Listed below are the calculated volume per atom and band gap of 8 crystals that contain oxygen. All values come from MS-B86bl calculations carried out in VASP 6.6.1.

```
crystal,structure,volume per atom (Å³),band gap (eV)
YScCO,P6_3mc,15.701,1.541
TiO2,rutile,10.681,2.146
YGaCO,P6_3mc,13.842,1.824
HfO2,Pnma,9.916,3.692
Ba2IrO4,I4/mmm,15.623,0.000
SnO2,rutile,12.428,1.149
HfO2,P4_2/nmc,11.158,4.995
BaSnO3,cubic perovskite,14.464,0.879
```

Crystals with a larger volume per atom tend to have a smaller band gap. The tendency does not hold for every pair. For YScCO, the volume per atom is larger than for BaSnO3 (15.701 Å³ and 14.464 Å³), but the band gap is larger (1.541 eV and 0.879 eV). The largest volume per atom in the table belongs to YScCO, at 15.701 Å³, and the smallest to HfO2 (Pnma), at 9.916 Å³.